The table below holds the change in volume per atom and distance to the site's neighbours of 13 phosphorus-doped crystals that contain germanium. All values were calculated with GFN1-xTB in tblite.

```
crystal     crystal structure                                                             defect  change in volume (%)  mean distance to neighbours (Å)
SiGe                     R-3m  P-doped, −1% biaxial strain in the (0001) plane, cell of 28 atoms                  −0.1                           2.4175
Si7Ge6Sn                  R3m                                          P-doped, cell of 42 atoms                  −0.1                           2.5060
SiGe5C2                 P-42m                                          P-doped, cell of 32 atoms                  −0.8                           2.4025
Ge3Sn5                  P-43m                                          P-doped, cell of 32 atoms                  −0.3                           2.6040
Si2Ge3Sn                I-4m2   P-doped, +1% biaxial strain in the (001) plane, cell of 30 atoms                  −0.4                           2.4755
Si3Ge2                   C2/m                                          P-doped, cell of 30 atoms                  −1.0                           2.4204
Si3Ge5Sn3C               P3m1                                          P-doped, cell of 36 atoms                  −0.8                           2.4404
Si3Ge11                   R3m                                          P-doped, cell of 42 atoms                   0.0                           2.5119
Ge15Sn                     Cm                                          P-doped, cell of 32 atoms                  −0.6                           2.5064
Si3Ge                    Pmm2   P-doped, +1% biaxial strain in the (100) plane, cell of 32 atoms                  −0.5                           2.3792
Si3Ge4Sn3                  Cm                                          P-doped, cell of 30 atoms                  −1.0                           2.5693
Ge                   P6_3/mmc  P-doped, −2% biaxial strain in the (0001) plane, cell of 36 atoms                  −0.3                           2.4978
Ge3Sn                     R3m                                          P-doped, cell of 28 atoms                  −0.5                           2.5486
```

In the table, the largest distance to the site's neighbours belongs to P-doped Ge3Sn5 (2.6040 Å) and the smallest distance to the site's neighbours to P-doped Si3Ge (2.3792 Å). The change in volume per atom does not follow the distance to the site's neighbours in any clear way here. Averaged over the 7 crystals that contain tin, the distance to the site's neighbours is 2.5215 Å, against 2.4382 Å for the rest.